### Computed densities of states near the Fermi level for a set of crystals of space group R-3

The table below lists the densities of states near the Fermi level of 7 crystals of space group R-3, calculated with r2SCAN in GPAW 26.7.0. The crystal structures used in these calculations had previously been relaxed with PBEsol. The mean atomic mass is determined by the formula of each crystal and is therefore independent of the calculations.

<table>
<tr><th>crystal</th><th>DOS within 0.2 eV of the Fermi level (states/eV per atom)</th><th>mean atomic mass (u)</th></tr>
<tr><td>Ge</td><td>0.084</td><td>72.6</td></tr>
<tr><td>Ba2SrRuO6</td><td>0.533</td><td>55.9</td></tr>
<tr><td>Ba2SrRuSe6</td><td>0.539</td><td>93.7</td></tr>
<tr><td>Ba2SrRuS6</td><td>0.567</td><td>65.6</td></tr>
<tr><td>Li2NbOsS6</td><td>0.681</td><td>48.9</td></tr>
<tr><td>CuMoF6</td><td>0.706</td><td>34.2</td></tr>
<tr><td>MgMoF6</td><td>0.884</td><td>29.3</td></tr>
</table>

MgMoF6 shows the highest density of states near the Fermi level in the set, 0.884 states/eV per atom, while the lowest density of states near the Fermi level, 0.084 states/eV per atom, is found for Ge. Crystals with a higher density of states near the Fermi level tend to have a lower mean atomic mass, although the trend is not without exceptions. Ba2SrRuSe6 and Ge go against this tendency. Ba2SrRuSe6 has the higher density of states near the Fermi level of the two (0.539 states/eV per atom against 0.084 states/eV per atom). Yet its mean atomic mass is higher: 93.7 u against 72.6 u.

It should be kept in mind that such calculations do not show whether every one of these crystals can be synthesised. Some are known only on paper.